### Calculated band gap and volume per atom of crystals that contain iodine

Calculated band gap and volume per atom are given for 9 crystals that contain iodine. The calculations used PBE and were run in CP2K.

```
crystal	structure	band gap (eV)	volume per atom (Å³)
Cs2SnI3Br3	Fmm2	0.48	44.9
V2Se8I	I422	0.00	27.4
Pb2SbI	P4/mmm	0.00	36.8
Ta2Se8I	I422	0.00	28.5
CsMnI3	P6_3/mmc	2.07	43.2
Sc3C2I	P-3m1	0.28	17.1
CsSrI2Cl	Pm	3.71	48.5
Sb2Se8I	I422	0.00	30.9
Cs3ScI6	Fm-3m	2.43	55.8
```

The volume per atom and the band gap broadly rise together: a larger volume per atom usually comes with a larger band gap. Pb2SbI and Sc3C2I do not follow this tendency. Pb2SbI has the larger volume per atom (36.8 Å³ against 17.1 Å³), but its band gap (0.00 eV) is smaller than that of Sc3C2I (0.28 eV). The mean volume per atom is 48.1 Å³ over the 4 crystals that contain caesium and 28.1 Å³ over all other entries. The calculated densities are expected to be slightly low, since PBE usually gives slightly larger volumes than measured.